### Crystals that contain caesium: electronic permittivity, Debye temperature and volume per atom

Given: the electronic permittivity, Debye temperature and volume per atom of 12 crystals that contain caesium, as calculated with PBEsol in VASP.

<table>
<tr><th>crystal</th><th>electronic relative permittivity</th><th>elastic Debye temperature (K)</th><th>volume per atom (Å³)</th></tr>
<tr><td>CsBr (CsCl type)</td><td>3.18</td><td>140</td><td>38.3</td></tr>
<tr><td>Cs3BrCl2 (P-6m2)</td><td>2.58</td><td>120</td><td>42.5</td></tr>
<tr><td>Cs3NaF4 (Pm-3m)</td><td>2.31</td><td>194</td><td>24.3</td></tr>
<tr><td>Cs2TeBr6 (Fm-3m)</td><td>4.23</td><td>120</td><td>35.7</td></tr>
<tr><td>CsH (CsCl type)</td><td>3.94</td><td>183</td><td>26.0</td></tr>
<tr><td>Cs2TeBr5Cl (I4mm)</td><td>4.07</td><td>122</td><td>35.1</td></tr>
<tr><td>CsNa3I4 (Pm-3m)</td><td>3.23</td><td>127</td><td>41.1</td></tr>
<tr><td>Cs2GeCl6 (Fm-3m)</td><td>3.00</td><td>145</td><td>29.5</td></tr>
<tr><td>Cs2PdCl6 (Fm-3m)</td><td>3.51</td><td>144</td><td>29.2</td></tr>
<tr><td>CsRb5O6 (Imm2)</td><td>2.87</td><td>186</td><td>22.3</td></tr>
<tr><td>CsRb3H4 (Pm-3m)</td><td>3.05</td><td>185</td><td>27.4</td></tr>
<tr><td>CsAgO (Cmcm)</td><td>3.81</td><td>102</td><td>29.2</td></tr>
</table>

As a tendency, the volume per atom is smaller where the Debye temperature is higher. Compare CsBr and CsAgO: CsBr has the higher Debye temperature (140 K, 102 K), but the larger volume per atom (38.3 Å³, 29.2 Å³).